**A table of minimum direct gaps for crystals that contain zinc**

The table lists the minimum direct gaps of 8 crystals that contain zinc, which I calculated with PBE in Elk 10.4.9. All structures come from an earlier relaxation with PBEsol. Unlike the other columns, the mean atomic mass follows directly from the formula.

\begin{tabular}{lrrr}
\hline
crystal & structure & minimum direct gap (eV) & mean atomic mass (u) \\
\hline
ZnTe & P6\_422 & 0.523 & 96.5 \\
Zn2SeS & P-4m2 & 1.667 & 60.4 \\
ZnCdTe2 & P3m1 & 0.789 & 108.2 \\
ZnBeCdTe3 & P3m1 & 1.250 & 94.9 \\
MgZnSe2 & R-3m & 0.686 & 61.9 \\
Zn3Te2Se & I-4m2 & 1.122 & 88.4 \\
Mg3ZnO4 & Pm-3m & 3.469 & 25.3 \\
ZnCd3TeSe3 & P3m1 & 0.590 & 95.9 \\
\hline
\end{tabular}

The largest minimum direct gap I found is that of Mg3ZnO4 (3.469 eV). The smallest minimum direct gap is that of ZnTe (0.523 eV). Broadly, the mean atomic mass falls as the minimum direct gap rises across the table, though not in every case. Compared with ZnCd3TeSe3, ZnCdTe2 has a larger minimum direct gap (0.789 eV against 0.590 eV) and still a mean atomic mass that is higher (108.2 u against 95.9 u).